Calculations with MACE-MPA-0+D3(BJ) in MACE gave the formation energy, density and mean nearest-neighbour distance of the 10 crystals of space group R3 listed here. Unlike the other columns, the mean atomic mass was derived from the formula rather than calculated.

| crystal | formation energy (eV/atom) | density (g/cm³) | mean atomic mass (u) | mean nearest-neighbour distance (Å) |
|---|---|---|---|---|
| SnPbI6 | −0.782 | 5.43 | 135.91 | 2.94 |
| MgZn5O6 | −1.789 | 5.12 | 37.27 | 1.98 |
| MgZnSn2O6 | −2.053 | 6.08 | 42.31 | 2.05 |
| CaCdSn2O6 | −2.112 | 6.02 | 48.59 | 2.11 |
| AlGa3O6 | −2.373 | 5.82 | 33.21 | 1.91 |
| ScAl2Ga2In3O12 | −2.441 | 6.04 | 38.74 | 1.96 |
| Y2GaInO6 | −2.779 | 5.84 | 45.83 | 2.09 |
| KLiTa2O6 | −2.841 | 6.75 | 50.39 | 2.02 |
| BaCe2SnO6 | −2.990 | 6.14 | 63.23 | 2.29 |
| Lu3YO6 | −3.877 | 8.64 | 70.98 | 2.18 |

The table showed a tendency for crystals of larger mean nearest-neighbour distance to have a higher mean atomic mass. An exception was Y2GaInO6: its mean nearest-neighbour distance of 2.09 Å was larger than the 2.02 Å of KLiTa2O6, yet its mean atomic mass, 45.83 u, was lower than that of KLiTa2O6, 50.39 u. SnPbI6 showed the largest mean nearest-neighbour distance in the table (2.94 Å), while the smallest mean nearest-neighbour distance, 1.91 Å, was found for AlGa3O6.